Calculated refractive index at 193 nm and reflectance at 589 nm of crystals of three elements

This table collects 8 crystals of three elements together with their refractive index at 193 nm and reflectance at 589 nm. The values come from calculations with r2SCAN (shifted to the DD-RSH-CAM gap), run in VASP.

```
crystal	refractive index at 193 nm	reflectance at 589 nm (%)
Ca2GeO4 (I4/mmm)	1.99	7.79
Si2PN3 (P2_1)	3.00	19.90
Li3BiO4 (I-43m)	1.85	10.09
Li3NbO4 (I-43m)	2.24	9.32
Si5SnN8 (Pm)	2.34	10.27
Sc3Ga5N8 (I-4m2)	3.17	16.66
ZnSiN2 (Pna2_1)	2.50	11.86
Zr3HfO8 (I-42m)	2.53	12.31
```

As a general tendency, the refractive index at 193 nm is higher where the reflectance at 589 nm is higher. Si2PN3 and Sc3Ga5N8 go against this. With 19.90 %, Si2PN3 has the higher reflectance at 589 nm (for Sc3Ga5N8 it is 16.66 %), but the refractive index at 193 nm of Si2PN3, 3.00, is lower than that of Sc3Ga5N8, 3.17. The highest reflectance at 589 nm belongs to Si2PN3 (19.90 %), and the lowest to Ca2GeO4 (7.79 %).